**Table of shear modulus and bulk modulus for crystals of space group Pmn2_1**

For 11 crystals of space group Pmn2_1, the shear modulus and bulk modulus given below were calculated with PBEsol using GPAW 26.7.0. The mean atomic mass is not a calculated result but follows from the chemical formula.

| crystal | shear modulus (GPa) | bulk modulus (GPa) | mean atomic mass (u) |
|---|---|---|---|
| Rb4PCl | 4 | 9 | 68 |
| K2Na2AsCl | 6 | 13 | 39 |
| K2Na2PCl | 8 | 15 | 32 |
| Ga2AsCl | 10 | 27 | 62 |
| In2TeS | 18 | 30 | 97 |
| AlInS2 | 23 | 32 | 51 |
| AlInSe2 | 22 | 33 | 75 |
| In2AsP | 29 | 58 | 84 |
| GaAlAs2 | 39 | 72 | 62 |
| MgZnO2 | 43 | 132 | 30 |
| RuSbAs | 95 | 146 | 99 |

RuSbAs has the highest shear modulus in the table, at 95 GPa, and Rb4PCl the lowest, at 4 GPa. Crystals with a higher shear modulus generally have a higher bulk modulus. The tendency does not hold for AlInS2 and AlInSe2: the shear modulus of AlInS2 is higher (23 GPa against 22 GPa), while its bulk modulus is lower (32 GPa against 33 GPa). Crystals that contain chlorine, 4 in number, average a shear modulus of 7 GPa, the others 38 GPa.